## Band gap, ionisation energy and electron affinity across a set of films with (10-10) faces

The table covers 6 films with (10-10) faces. For each one it lists the band gap, ionisation energy and electron affinity, as calculated in VASP with PW91. The structures used here had already been relaxed with another method, PBE.

| crystal | crystal structure | film | band gap (eV) | ionisation energy (eV) | electron affinity (eV) |
|---|---|---|---|---|---|
| SiC(10-10) | P6_3mc | 10.7 Å, H-capped | 2.595 | 5.1 | 2.456 |
| AlN(10-10) | wurtzite | 5.4 Å | 2.496 | 5.7 | 3.224 |
| SiGe3(10-10) | P6_3mc | 10.4 Å, H-capped | 0.781 | 4.5 | 3.720 |
| GaIn5P6(10-10) | P31m | 12.5 Å | 1.169 | 5.3 | 4.083 |
| PbS(10-10) | P6_3mc | 14.2 Å | 0.624 | 4.9 | 4.263 |
| Pb4SeS3(10-10) | R-3m | 6.2 Å | 0.297 | 4.7 | 4.354 |

If we sort the table by ionisation energy, AlN(10-10) comes out on top with 5.7 eV and SiGe3(10-10) at the bottom with 4.5 eV. In most cases, going to a crystal with a larger band gap also brings a higher ionisation energy. SiC(10-10) and AlN(10-10) run against this: SiC(10-10) has the larger band gap (2.595 eV against 2.496 eV), yet its ionisation energy is lower (5.1 eV against 5.7 eV).